This table gives calculated formation energy, mean nearest-neighbour distance and density for 6 crystals that contain gallium. The method is PBEsol, and the calculations were done in VASP 6.6.1. The mean atomic mass comes from the formula alone, not from the calculations.

```
crystal     structure  formation energy (eV/atom)  mean nearest-neighbour distance (Å)  density (g/cm³)  mean atomic mass (u)
GaIn3As2N2       Fmm2                       0.027                               2.1979              6.2                  74.0
Ga2InAs3           R3                      -0.247                               2.4793              5.4                  79.8
GaAgHg2S4      Pmn2_1                      -0.345                               2.3772              6.3                  88.4
Al2GaP3            Cc                      -0.515                               2.3618              2.9                  36.1
Sr2NbGaN4        P4mm                      -0.922                               2.0810              5.5                  49.2
Al3GaPb2O8         P1                      -2.338                               1.8450              5.7                  49.5
```

Among these crystals, GaAgHg2S4 has the highest density (6.3 g/cm³) and Al2GaP3 the lowest density (2.9 g/cm³). The mean atomic mass mostly follows the density. A higher density usually comes with a higher mean atomic mass.

Not every crystal fits. Al3GaPb2O8 has the higher density (5.7 g/cm³, against 5.4 g/cm³ for Ga2InAs3) but the lower mean atomic mass (49.5 u, against 79.8 u). The volume per atom explains the difference. For Ga2InAs3 it is 24.460 Å³, for Al3GaPb2O8 it is 14.405 Å³. That is enough to make Ga2InAs3 the less dense crystal, even with its heavier atoms. Ga2InAs3 and Sr2NbGaN4 have nearly the same density, 5.4 g/cm³ and 5.5 g/cm³, but clearly different mean atomic masses: 79.8 u and 49.2 u.